I calculated the density, formation energy and volume per atom for 13 crystals of four elements with PBE, using VASP 6.6.1, and put the results in the table below.

```
crystal             density (g/cm³)  formation energy (eV/atom)  volume per atom (Å³)
Na4PNF2 (P3m1)                  2.1                     -1.2704                  17.0
YSc6AlN8 (Fm-3m)                4.5                     -1.7350                  11.6
ZrTi2NbO8 (I-4m2)               4.6                     -2.8858                  12.2
ScAlCu2O4 (P2/m)                4.7                     -2.1795                  11.7
Cs2ScAuI6 (P4/mmm)              4.8                     -1.1991                  44.2
In10SbAsP8 (Pm)                 4.8                     -0.1994                  27.7
AlGa3In2Sb6 (P3m1)              5.1                     -0.1300                  32.2
BaCaCu4O4 (I-4m2)               5.3                     -1.3649                  15.5
ZnCdIN (R3m)                    6.7                      0.2318                  19.9
Sr2TaInO6 (C2/m)                6.8                     -2.6909                  13.9
La2InNiSb4 (P-4m2)              7.4                     -0.6354                  26.5
ZrTa2NbO8 (P-4m2)               8.7                     -2.5845                  10.7
NiPt3Si3Ge (Pm)                11.1                     -0.5661                  15.0
```

Broadly, the crystals with a larger volume per atom are the ones with a higher formation energy, though there are exceptions. Cs2ScAuI6 doesn't fit that tendency. Its volume per atom is larger than that of ZnCdIN (44.2 Å³ against 19.9 Å³), yet its formation energy is lower (-1.1991 eV/atom against 0.2318 eV/atom). The same thing happens with Sr2TaInO6 and YSc6AlN8. The volume per atom of Sr2TaInO6 is larger than that of YSc6AlN8 (13.9 Å³ vs. 11.6 Å³), yet its formation energy is lower (-2.6909 eV/atom vs. -1.7350 eV/atom). The highest formation energy here belongs to ZnCdIN, at 0.2318 eV/atom. The lowest formation energy belongs to ZrTi2NbO8, at -2.8858 eV/atom.